## Formation energy, mean nearest-neighbour distance and density of crystals that contain tantalum

We calculated the formation energy, mean nearest-neighbour distance and density of 8 crystals that contain tantalum with LDA, using VASP 6.6.1. The results are given in the table. These calculations do not show whether all of these crystals can be made. Some exist only on paper.

\begin{tabular}{lrrrr}
\hline
crystal & structure & formation energy (eV/atom) & mean nearest-neighbour distance (Å) & density (g/cm³) \\
\hline
HfTa2Fe & P4/mmm & -0.07 & 2.69 & 15.332 \\
TaCo6W & P-6m2 & -0.28 & 2.43 & 13.498 \\
TaMo2N3 & P-6m2 & -0.99 & 2.17 & 11.434 \\
TiTa2CN2 & Amm2 & -1.15 & 2.06 & 11.198 \\
TiTaCN & P4/mmm & -1.31 & 2.15 & 10.560 \\
HfTiTa2Si4 & Pmm2 & -0.41 & 2.66 & 9.355 \\
TaVSiC & R3m & -0.44 & 2.19 & 9.082 \\
TiTaAl6 & Cmmm & -0.39 & 2.67 & 5.313 \\
\hline
\end{tabular}

The formation energy tends to be higher in crystals whose mean nearest-neighbour distance is larger. For TiTaCN and TiTa2CN2 the order is not as expected. TiTaCN has a larger mean nearest-neighbour distance (2.15 Å against 2.06 Å) and a lower formation energy (-1.31 eV/atom against -1.15 eV/atom).